The following table holds results for 8 molybdenum vacancies, namely their defect formation energy and maximum shift of a host atom. These were computed with PET-OMat-S in UPET 0.3.1.

```
crystal      crystal structure                                      defect  defect formation energy (eV)  max. shift of a host atom (Å)
WMoSi4                    Cmmm                Mo vacancy, cell of 35 atoms                         3.887                           0.05
MoP                    WC type                Mo vacancy, cell of 35 atoms                         1.071                           0.06
TiMo                 CsCl type                Mo vacancy, cell of 31 atoms                         1.697                           0.08
VMoN2                    P-3m1                Mo vacancy, cell of 35 atoms                         1.496                           0.13
PtIrMo6                   Pm-3                Mo vacancy, cell of 31 atoms                         2.230                           0.15
TaMoN2                   P-3m1  Mo vacancy (site 1 of 2), cell of 31 atoms                         1.712                           0.15
TiMoN2                   P-6m2                Mo vacancy, cell of 35 atoms                         1.873                           0.21
V2Mo8Si3Ge3                 C2  Mo vacancy (9-fold site), cell of 31 atoms                         1.226                           0.24
```

The values in the table do not show any clear tendency linking the maximum shift of a host atom with the defect formation energy. Of the crystals in the table, the Mo vacancy in WMoSi4 has the highest defect formation energy, at 3.887 eV, and the Mo vacancy in MoP has the lowest, at 1.071 eV.

The energies listed are those of neutral defects, with atoms added or removed by exchange with the pure elements.